### Mean nearest-neighbour distance and density for a set of crystals that contain aluminium

The table lists the mean nearest-neighbour distance and density of 7 crystals that contain aluminium, calculated with r2SCAN in VASP 6.6.1.

```
crystal	structure	mean nearest-neighbour distance (Å)	density (g/cm³)
ThAl2Pt	Cmcm	2.7917	9.9
Nb12Al2GaSn	Fm-3	2.6354	8.0
TiNb2Al9	C2/m	2.6961	4.2
Al8CoNi3	Pm-3m	2.4235	4.2
Al3Sb2As	Cc	2.5387	4.1
Al5GaAs3N3	P3m1	2.0787	4.1
Al5GaP6	P-4m2	2.3676	2.6
```

As a tendency, the density is higher where the mean nearest-neighbour distance is larger. TiNb2Al9 and Nb12Al2GaSn go against it. Although the mean nearest-neighbour distance of TiNb2Al9 (2.6961 Å) is larger than that of Nb12Al2GaSn (2.6354 Å), its density (4.2 g/cm³) is lower than the 8.0 g/cm³ of Nb12Al2GaSn. Of these, ThAl2Pt has the largest mean nearest-neighbour distance (2.7917 Å) and Al5GaAs3N3 the smallest mean nearest-neighbour distance (2.0787 Å).